Table of density and volume per atom for crystals of space group P4/mmm

The values of density and volume per atom in this table are calculated, not measured. They come from MS-PBEl runs in VASP 6.6.1 for 11 crystals of space group P4/mmm. The mean atomic mass is not a calculated result. It follows from the formula.

| crystal | density (g/cm³) | mean atomic mass (u) | volume per atom (Å³) |
|---|---|---|---|
| BaAl2SnO6 | 6.2 | 41 | 10.9 |
| AlCu | 5.7 | 45 | 13.1 |
| BaFe2SnO6 | 6.5 | 46 | 11.9 |
| BaGa2SnO6 | 6.9 | 49 | 11.9 |
| TaVAl6 | 5.3 | 49 | 15.3 |
| TaAl6Cu | 5.5 | 51 | 15.5 |
| Ba2ZrTiO6 | 6.0 | 51 | 14.1 |
| CeSnO4 | 7.2 | 54 | 12.4 |
| Sr2LiAuO4 | 6.4 | 55 | 14.4 |
| CdSnS2 | 5.4 | 74 | 22.6 |
| In4NiPd | 8.4 | 104 | 20.7 |

Crystals with a larger volume per atom mostly have a higher mean atomic mass as well. The tendency has exceptions. Compare TaVAl6 with CeSnO4. The volume per atom of TaVAl6 is larger, at 15.3 Å³ versus 12.4 Å³. Its mean atomic mass, at 49 u versus 54 u, is lower all the same.